Effective hole mass, band gap and formation energy for a set of crystals that contain hafnium

Below are the effective hole mass, band gap and formation energy of 6 crystals that contain hafnium. All values come from TPSS calculations run in VASP.

```
crystal,structure,hole mass (mₑ),band gap (eV),formation energy (eV/atom)
Sr2HfGeO6,Fm-3m,1.14,4.409,-2.9070
Y4Hf2TiSnO14,C2/m,1.09,3.133,-3.3380
ZrHfTi6O16,Pmmm,2.28,2.007,-3.1421
HfS2,Pca2_1,0.37,1.222,-1.4928
HfSiC2,P3m1,0.90,1.182,-0.1458
HfSi2C3,P6_3mc,0.50,0.895,-0.1611
```

The largest effective hole mass in the table belongs to ZrHfTi6O16, at 2.28 mₑ, and the smallest to HfS2, at 0.37 mₑ. Crystals with a larger band gap mostly have a larger effective hole mass as well, though not in every case. The trend does not hold for Sr2HfGeO6 and ZrHfTi6O16. Although Sr2HfGeO6 has the larger band gap (4.409 eV against 2.007 eV), its effective hole mass is smaller: 1.14 mₑ against 2.28 mₑ.